### Computed volume per atom and density of crystals of two elements

The table lists the volume per atom and density of 10 crystals of two elements, calculated with r2SCAN in the unnamed code. The mean atomic mass is given by the composition alone and requires no calculation of the crystal.

```
crystal	structure	volume per atom (Å³)	mean atomic mass (u)	density (g/cm³)
BeTe	P6_3/mmc	28.65	68	3.96
CoHg3	Cu3Au type	20.05	165	13.68
Hf2Si	P6/mmm	18.30	128	11.65
Al2Au	I4/mcm	17.27	84	8.04
LuPd3	Cu3Au type	16.60	124	12.36
AlCu	CsCl type	12.94	45	5.81
GaC	wurtzite	12.55	41	5.41
LiOs	rock salt	11.79	99	13.88
AlNi2	P6/mmm	11.59	48	6.89
MgO	WC type	9.65	20	3.47
```

LiOs shows the highest density in the table (13.88 g/cm³), while MgO shows the lowest density (3.47 g/cm³). The density and the mean atomic mass tend to rise together in this table. AlCu has a higher density than BeTe (5.81 g/cm³ against 3.96 g/cm³), yet its mean atomic mass is lower, at 45 u against 68 u. The volume per atom of BeTe is 28.65 Å³, against 12.94 Å³ for AlCu. This larger volume explains why BeTe is the less dense crystal even though its atoms are heavier on average. LiOs is a further exception when compared with Hf2Si. Its density is higher, 13.88 g/cm³ versus 11.65 g/cm³, but its mean atomic mass is lower, 99 u versus 128 u. Heavier atoms would by themselves raise the density of Hf2Si relative to LiOs. They occupy more room, however (18.30 Å³ against 11.79 Å³ per atom), and this makes Hf2Si the less dense crystal. CoHg3 and LiOs have nearly the same density (13.68 g/cm³ and 13.88 g/cm³) but clearly different values of the mean atomic mass, at 165 u and 99 u.